### Band gap, mean nearest-neighbour distance and density of crystals of space group R3

The table lists the band gap, mean nearest-neighbour distance and density of 9 crystals of space group R3, calculated with WC in GPAW 26.7.0. Unlike the other columns, the mean atomic mass comes from the formula alone.

```
crystal,band gap (eV),mean nearest-neighbour distance (Å),mean atomic mass (u),density (g/cm³)
Ca2ZrHfS6,1.5,2.577,54.22,3.90
Si7Sn,0.0,2.381,39.41,3.40
ScGaIn2O6,2.3,2.051,44.03,6.25
YGa2InO6,2.3,2.049,43.92,6.27
HfZn2SnO6,2.4,2.036,52.40,7.61
ScGa3O6,3.2,1.972,35.01,5.62
ScAlGaInO6,3.1,1.961,35.25,5.57
ScAlGa2O6,3.6,1.942,30.74,5.09
Li2NbVO6,2.6,1.842,25.37,4.19
```

As a tendency, a larger band gap goes with a smaller mean nearest-neighbour distance. ScGa3O6 and Li2NbVO6 run against this: ScGa3O6 has the larger band gap (3.2 eV against 2.6 eV), yet its mean nearest-neighbour distance is larger, 1.972 Å against 1.842 Å.